Listed here are 16 copper interstitials together with their defect formation energy and maximum shift of a host atom. The calculations used PBE as implemented in GPAW.

```
crystal    crystal structure                                                                       defect  defect formation energy (eV)  max. shift of a host atom (Å)
SiO2                   I-42d     Cu interstitial, +1% biaxial strain in the (001) plane, cell of 25 atoms                          3.85                           0.04
AlAs                wurtzite                                            Cu interstitial, cell of 37 atoms                          1.77                           0.06
CdF2                fluorite                                            Cu interstitial, cell of 25 atoms                          3.01                           0.08
GaAlAs2                P-4m2                                            Cu interstitial, cell of 33 atoms                          1.80                           0.08
AlGa2As3               I-4m2     Cu interstitial, +1% biaxial strain in the (001) plane, cell of 31 atoms                          1.72                           0.10
SiC                   P6_3mc  Cu interstitial, +3.6% biaxial strain in the (0001) plane, cell of 33 atoms                          5.26                           0.11
GeSiC2                   R3m                                            Cu interstitial, cell of 29 atoms                          4.35                           0.13
Na3LiI4                P-43m                                            Cu interstitial, cell of 33 atoms                          2.85                           0.14
GaF3                    R-3c                                            Cu interstitial, cell of 33 atoms                          3.10                           0.15
Ga3Sb2As                P3m1                                            Cu interstitial, cell of 25 atoms                          1.46                           0.20
Si2P2O                Cmc2_1                                            Cu interstitial, cell of 31 atoms                          1.23                           0.23
Na3BrCl2               P-6m2                                            Cu interstitial, cell of 25 atoms                          3.46                           0.25
ZrHfGe2O8                I-4                                            Cu interstitial, cell of 25 atoms                          5.55                           0.30
Bi2SeO2               I4/mmm                                            Cu interstitial, cell of 26 atoms                          1.55                           0.31
Ge                  P4_32_12                                            Cu interstitial, cell of 25 atoms                          0.75                           0.36
AlH3                    Pnnm                                            Cu interstitial, cell of 49 atoms                          2.46                           1.00
```

The Cu interstitial in ZrHfGe2O8 and the Cu interstitial in Ge mark the two ends of the range in defect formation energy, with 5.55 eV and 0.75 eV. Defect formation energy does not follow maximum shift of a host atom in any clear way here. The mean defect formation energy is 1.69 eV among the 4 crystals that contain arsenic and 3.12 eV among the others. The defects are neutral, and their energies are for atoms exchanged with the pure elements.